### Films that contain oxygen compared by electron affinity and ionisation energy

Here we compare 8 films that contain oxygen by their electron affinity and ionisation energy. The values are not measured but calculated, with PBEsol+D3(BJ) in VASP 6.6.1. The crystal structures had been relaxed beforehand with another method, r2SCAN.

```json
[
  {"crystal": "SnSiO4(010)", "crystal structure": "Cmmm", "film": "12.9 Å", "electron affinity (eV)": 5.7, "ionisation energy (eV)": 7.29},
  {"crystal": "CaSb2O6(11-20)", "crystal structure": "P-31m", "film": "10.6 Å", "electron affinity (eV)": 5.2, "ionisation energy (eV)": 7.17},
  {"crystal": "GeO2(001)", "crystal structure": "rutile", "film": "7.2 Å", "electron affinity (eV)": 6.3, "ionisation energy (eV)": 6.95},
  {"crystal": "CaZn3O4(010)", "crystal structure": "Amm2", "film": "11.8 Å", "electron affinity (eV)": 4.0, "ionisation energy (eV)": 5.28},
  {"crystal": "MgZnO2(010)", "crystal structure": "Pmc2_1", "film": "22.4 Å", "electron affinity (eV)": 3.4, "ionisation energy (eV)": 5.04},
  {"crystal": "La2SO2(10-11)", "crystal structure": "P-3m1", "film": "9.3 Å", "electron affinity (eV)": 2.0, "ionisation energy (eV)": 4.84},
  {"crystal": "CaLaAlO4(100)", "crystal structure": "I4mm", "film": "9.3 Å", "electron affinity (eV)": 1.7, "ionisation energy (eV)": 4.41},
  {"crystal": "LaSO(110)", "crystal structure": "Cmce", "film": "8.0 Å", "electron affinity (eV)": 1.9, "ionisation energy (eV)": 3.82}
]
```

On the whole, the electron affinity is larger where the ionisation energy is higher, though the tendency is not without exceptions. The tendency has exceptions. One is SnSiO4(010), which has a higher ionisation energy than GeO2(001) (7.29 eV against 6.95 eV) but an electron affinity of 5.7 eV, smaller than the 6.3 eV of GeO2(001). The largest electron affinity in the table belongs to GeO2(001), at 6.3 eV, and the smallest to CaLaAlO4(100), at 1.7 eV. The mean electron affinity is 1.9 eV for the 3 crystals that contain lanthanum and 4.9 eV for the rest of the table.